Using SIESTA with PBE, we computed the band gap, surface energy, ionisation energy and mean nearest-neighbour distance of 11 films that contain oxygen. The results are listed in the table.

| crystal | crystal structure | film | band gap (eV) | surface energy (J/m²) | ionisation energy (eV) | mean nearest-neighbour distance (Å) |
|---|---|---|---|---|---|---|
| SiO2(0001) | P3_221 | 10.9 Å | 3.684 | 2.3 | 8.4 | 1.6178 |
| HfO2(100) | Pca2_1 | 5.3 Å | 4.041 | 1.2 | 7.1 | 2.0029 |
| LiTaO3(11-20) | R3c | 7.7 Å | 3.031 | 1.4 | 6.9 | 1.9155 |
| ZrO2(101) | P4_2/nmc | 11.8 Å | 3.506 | 1.1 | 6.6 | 2.0713 |
| BaWO4(001) | I4_1/a | 12.9 Å | 4.410 | 0.4 | 6.5 | 1.9636 |
| ScInO3(100) | C2/m | 11.5 Å | 1.862 | 0.9 | 6.0 | 2.0761 |
| MgZn2O3(100) | C2 | 9.7 Å | 1.780 | 1.2 | 5.6 | 1.9596 |
| Ta2O5(010) | Pmmn | 13.0 Å | 0.995 | 0.7 | 5.3 | 1.9223 |
| Bi2SO2(101) | I4/mmm | 7.4 Å | 1.824 | 0.4 | 4.7 | 2.3486 |
| LaCuO2(11-20) | R-3m | 5.7 Å | 1.942 | 0.8 | 3.2 | 1.9484 |
| Na2O(111) | antifluorite | 19.2 Å | 1.739 | 0.4 | 2.8 | 2.4357 |

Crystals with a higher ionisation energy tended to have a larger band gap as well. MgZn2O3(100) and LaCuO2(11-20) went against this. With 5.6 eV, MgZn2O3(100) had a higher ionisation energy than LaCuO2(11-20), which had 3.2 eV. Even so, the band gap of MgZn2O3(100), 1.780 eV, was smaller than that of LaCuO2(11-20), 1.942 eV. SiO2(0001) and BaWO4(001) likewise went against the tendency. In our results SiO2(0001) showed the higher ionisation energy (8.4 eV versus 6.5 eV) together with a smaller band gap (3.684 eV versus 4.410 eV). BaWO4(001) had the largest band gap of all the crystals, 4.410 eV, whereas the band gap of Ta2O5(010) was the smallest, 0.995 eV.